**Computed effective hole mass, minimum direct gap and effective electron mass of crystals that contain germanium**

The table below covers 6 crystals that contain germanium. Its columns give the effective hole mass, minimum direct gap and effective electron mass. None of these values was measured. They come from LDA (VWN) calculations in FLEUR MaX-R8.1. The structures used here come from an earlier relaxation with rVV10. Unlike the other columns, the mean atomic mass depends only on the formula.

```
crystal      structure  hole mass (mₑ)  mean atomic mass (u)  minimum direct gap (eV)  electron mass (mₑ)
GeBiSb3S7         P3m1             0.4                 72.61                     0.36                 0.2
Sc2Ge2Se5        P-3m1             0.7                 70.00                     0.76                 0.2
InGeSb3S7         P3m1             0.9                 64.76                     0.48                 0.2
GeSnS2          Pmn2_1             0.4                 63.86                     1.18                 0.4
Sc2Ge2Se2S3       P3m1             0.8                 54.37                     0.87                 0.3
Sc2Ge2S5         P-3m1             0.6                 43.94                     0.95                 0.3
```

In most cases a larger effective electron mass goes with a larger minimum direct gap. Of all crystals here, GeSnS2 has the largest minimum direct gap: 1.18 eV. GeBiSb3S7 has the smallest minimum direct gap: 0.36 eV.